# Crystals of space group Pm-3m: formation energy, density and volume per atom

Below are 8 crystals of space group Pm-3m. For each, the formation energy, density and volume per atom are given. The values come from LDA calculations in SIESTA.

```
crystal  formation energy (eV/atom)  density (g/cm³)  volume per atom (Å³)
TiAl3N4                      -1.838             4.52                   8.5
Sc3AlC                       -0.660             3.32                  17.4
Ca3PbO                       -1.894             5.37                  21.2
Sc4SN3                       -2.312             4.28                  12.3
Mg3AsH3                      -0.150             2.17                  16.5
Na4H3Cl                      -0.725             1.66                  16.3
Ba3MgO4                      -2.660             5.63                  18.5
Ca3TeC                       -0.698             3.70                  23.4
```

As a rule, the density is lower where the formation energy is higher. The rule is not strict. Compare Sc3AlC and Na4H3Cl. The formation energy of Sc3AlC is higher: -0.660 eV/atom against -0.725 eV/atom. But its density is higher: 3.32 g/cm³ against 1.66 g/cm³. LDA usually gives volumes slightly smaller than measured. Densities are therefore slightly too high.